Crystals of three elements and their calculated effective electron mass, shear modulus, effective hole mass and minimum direct gap

The effective electron mass, shear modulus, effective hole mass and minimum direct gap of 6 crystals of three elements are listed in the table below. All values were calculated at the PBEsol level with the unnamed plane-wave code.

```json
[
  {"crystal": "Y3AlN4", "structure": "Pm", "electron mass (mₑ)": 0.342, "shear modulus (GPa)": 40.9, "hole mass (mₑ)": 0.675, "minimum direct gap (eV)": 1.732},
  {"crystal": "ZrCdN2", "structure": "P3m1", "electron mass (mₑ)": 0.257, "shear modulus (GPa)": 58.4, "hole mass (mₑ)": 0.415, "minimum direct gap (eV)": 1.338},
  {"crystal": "Al5InP6", "structure": "P31m", "electron mass (mₑ)": 0.326, "shear modulus (GPa)": 41.7, "hole mass (mₑ)": 0.395, "minimum direct gap (eV)": 2.084},
  {"crystal": "BeCd2Se3", "structure": "Cc", "electron mass (mₑ)": 0.117, "shear modulus (GPa)": 23.3, "hole mass (mₑ)": 0.325, "minimum direct gap (eV)": 1.247},
  {"crystal": "Al5Sb2As3", "structure": "Imm2", "electron mass (mₑ)": 0.328, "shear modulus (GPa)": 34.6, "hole mass (mₑ)": 0.309, "minimum direct gap (eV)": 0.660},
  {"crystal": "Cd4HgTe5", "structure": "Imm2", "electron mass (mₑ)": 0.030, "shear modulus (GPa)": 14.1, "hole mass (mₑ)": 0.081, "minimum direct gap (eV)": 0.321}
]
```

In most cases, the shear modulus is higher where the effective hole mass is larger. Contrary to this tendency, Y3AlN4 has a larger effective hole mass than ZrCdN2 (0.675 mₑ against 0.415 mₑ), while its shear modulus is lower (40.9 GPa against 58.4 GPa). The lowest shear modulus is obtained for Cd4HgTe5, with 14.1 GPa, and the highest for ZrCdN2, with 58.4 GPa.